**Table of minimum direct gap and formation energy for crystals of four elements**

The following table gives minimum direct gap and formation energy for 18 crystals of four elements, as calculated by CP2K 2026.2 at the PBE level.

| crystal | minimum direct gap (eV) | formation energy (eV/atom) |
|---|---|---|
| SiGe2SnO8 (Cmmm) | 1.1 | -1.681 |
| La2GaInO6 (R-3) | 3.0 | -2.486 |
| Y2TaNbO8 (C222) | 2.2 | -3.159 |
| ZnCd3HgTe5 (R3m) | 0.2 | -0.398 |
| La2ScAlO6 (P4/mmm) | 2.8 | -3.279 |
| MgZnSiSe4 (C2/m) | 0.3 | -0.499 |
| Zn6TeSe3S2 (C2) | 1.1 | -0.726 |
| Y3Sc2InN6 (P2/m) | 0.6 | -1.458 |
| TiZnCu2Se4 (I-42m) | 0.5 | -0.613 |
| SnPbB2O6 (R-3) | 3.5 | -1.861 |
| Ba3SrBr4O2 (Cm) | 3.4 | -2.481 |
| KYHf2O6 (P4/mmm) | 3.5 | -3.244 |
| ZnSnAsP (Cc) | 0.2 | -0.190 |
| TaCu3Se2S2 (Cmm2) | 2.2 | -0.610 |
| HfSi2SnO8 (Immm) | 2.2 | -2.360 |
| RbPH2O4 (P2_1/m) | 5.2 | -1.800 |
| GaIn3AsP3 (Amm2) | 0.2 | -0.294 |
| BaSrZr2O6 (Amm2) | 3.5 | -3.279 |

Minimum direct gap and formation energy tend to move in opposite directions across the table. The tendency does not hold for RbPH2O4 compared with La2ScAlO6. Although RbPH2O4 has the larger minimum direct gap (5.2 eV, against 2.8 eV for La2ScAlO6), its formation energy of -1.800 eV/atom is higher than the -3.279 eV/atom of La2ScAlO6. For the 10 entries that contain oxygen, the mean formation energy is -2.563 eV/atom. It is -0.599 eV/atom for all other entries.